A table of crystals that contain zinc with their band gaps

For 9 crystals that contain zinc, the table gives the band gaps. These are calculated values, obtained with WC in SIESTA 5.4.2. We did not relax the structures with the same method: that step had already been done with PBEsol. We include the mean atomic mass for reference. It comes from the chemical formula, not from the calculations.

| crystal | structure | mean atomic mass (u) | band gap (eV) |
|---|---|---|---|
| ZnCu6 | R-3m | 63.8 | 0.000 |
| CaZn5CdCo5 | P3m1 | 64.5 | 0.000 |
| MnZnGe | P4/nmm | 64.3 | 0.000 |
| Zr4ZnPt | C2/m | 104.2 | 0.000 |
| ZnSb | Pbca | 93.6 | 0.205 |
| MgZnCdO3 | Cmc2_1 | 41.7 | 0.929 |
| MgZnPI | Pc | 61.9 | 0.960 |
| Sr2ZnH6 | I4/mmm | 27.4 | 1.124 |
| ZnS | wurtzite | 48.7 | 2.482 |

The band gap and the mean atomic mass tend to move in opposite directions: crystals with a larger band gap usually have a lower mean atomic mass. ZnSb and ZnCu6 go against the tendency. Although the band gap of ZnSb is larger (0.205 eV versus 0.000 eV), its mean atomic mass is higher than that of ZnCu6 (93.6 u versus 63.8 u).